Overview of the calculated density and mean nearest-neighbour distance of crystals of space group P3m1

The table collects the calculated density and mean nearest-neighbour distance of 7 crystals of space group P3m1, obtained with r2SCAN as implemented in GPAW 26.7.0. Unlike the other quantities, the mean atomic mass was not calculated but derived from the formula.

```
crystal     density (g/cm³)  mean nearest-neighbour distance (Å)  mean atomic mass (u)
GaBPN                   4.4                                 1.78                  31.4
TaWSi2C4                8.2                                 1.94                  58.6
HfV5CN5                 7.6                                 2.09                  42.9
LiScS2                  2.5                                 2.45                  29.0
NiRu2SiGe2              9.2                                 2.50                  72.4
Ru3Mo                  11.8                                 2.67                  99.8
InCuAu2Bi              12.2                                 2.76                 156.3
```

No crystal is out of place: the sequence by density and the sequence by mean atomic mass are identical.